# Point defects in crystals that contain zinc: maximum shift of a host atom and defect formation energy

For each of 17 point defects in crystals that contain zinc, the file records the maximum shift of a host atom and defect formation energy as calculated with PET-OMat-S using UPET.

| crystal | crystal structure | defect | max. shift of a host atom (Å) | defect formation energy (eV) |
|---|---|---|---|---|
| MgZn3Cd2O6 | P3m1 | Mg interstitial, cell of 37 atoms | 0.380 | -0.7 |
| Zn5Te2Se2S | R3m | Se-on-Te antisite (site 1 of 2), cell of 30 atoms | 0.164 | -0.6 |
| ZnAgPt2 | P4/mmm | Zn-on-Pt antisite, cell of 32 atoms | 0.105 | -0.5 |
| Zn3CdAs8 | C222 | Cd-on-Zn antisite (site 2 of 2), cell of 24 atoms | 0.145 | 0.1 |
| Zn2TeS | P3m1 | Te-on-S antisite, cell of 36 atoms | 0.237 | 0.5 |
| Ba3Zn2Au2P4 | P-3m1 | Au vacancy, cell of 32 atoms | 0.117 | 0.7 |
| Mg2Zn3O5 | R3m | Mg interstitial, cell of 31 atoms | 0.820 | 0.8 |
| ZnGeP2 | I-42d | Zn-on-Ge antisite, cell of 32 atoms | 0.062 | 0.9 |
| MgZn5Te3Se3 | P3m1 | H interstitial, cell of 37 atoms | 0.533 | 0.9 |
| ZnHgS2 | R3m | S-on-Hg antisite, cell of 28 atoms | 0.332 | 2.4 |
| Zn2Cd3TeS4 | I-4m2 | Te-on-Zn antisite, cell of 30 atoms | 0.388 | 2.9 |
| MgZn5Te3S3 | P3m1 | Zn-on-Te antisite (site 1 of 3), cell of 36 atoms | 0.214 | 2.9 |
| Zn2Cd4Se3S3 | P3m1 | Se vacancy (next to 1 Cd and 3 Zn), cell of 35 atoms | 0.843 | 3.0 |
| Sr4MgZnN4 | Cmmm | Sr vacancy (site 2 of 2), cell of 29 atoms | 0.263 | 4.6 |
| Mg2Zn3CdS6 | P3m1 | Mg vacancy (site 2 of 2), cell of 35 atoms | 0.093 | 5.3 |
| Mg3ZnO4 | Cmmm | Mg vacancy (site 1 of 2), cell of 31 atoms | 0.157 | 7.0 |
| TiZn2O4 | P4_122 | Ti vacancy, cell of 27 atoms | 0.417 | 13.1 |

At 13.1 eV, the defect formation energy of the Ti vacancy in TiZn2O4 is the highest in the table, whereas that of the Mg interstitial in MgZn3Cd2O6, at -0.7 eV, is the lowest. Within this table, defect formation energy and maximum shift of a host atom show no clear relationship. Splitting the table, the 4 crystals that contain oxygen average 5.0 eV in defect formation energy, and the remainder 1.8 eV.

Only neutral defects are included. Their energies are for atoms exchanged with the pure elements.